For 10 crystals that contain yttrium, the effective hole mass and effective electron mass were computed at the RPBE level with SIESTA. The values are given in the table. The crystal structures had been relaxed with PBEsol before these calculations. The mean atomic mass in the table was obtained directly from the formula and not from the calculations.

```
crystal             mean atomic mass (u)  hole mass (mₑ)  electron mass (mₑ)
YAl2GaN4 (P-42m)                   33.58             1.5                 0.2
LaYAl2O6 (I-42m)                   37.78             1.1                 0.6
YNbO4 (P2/c)                       40.97             1.8                 2.0
YSc2InN4 (I-4m2)                   43.71             0.3                 0.3
Y2Sc2InN5 (R3m)                    45.26             0.4                 0.3
YGa3In2N6 (P3m1)                   50.98             0.4                 0.1
Y2ScAlIn4N8 (P3m1)                 51.32             0.6                 0.2
LaYTa2O8 (C2)                      59.81             2.1                 1.4
LuYO3 (P-3m1)                      62.37             1.2                 0.8
LuYTa2O8 (C2)                      62.81             1.9                 1.5
```

The extremes of the effective electron mass were 2.0 mₑ for YNbO4 and 0.1 mₑ for YGa3In2N6. The data showed a general tendency for the effective electron mass to be larger where the effective hole mass was larger. One deviation concerned YAl2GaN4 and LaYAl2O6. Although YAl2GaN4 had the larger effective hole mass, with 1.5 mₑ against 1.1 mₑ, its effective electron mass (0.2 mₑ) was smaller than that of LaYAl2O6 (0.6 mₑ). The mean effective electron mass was 1.3 mₑ among the 5 crystals that contain oxygen and 0.2 mₑ among the others.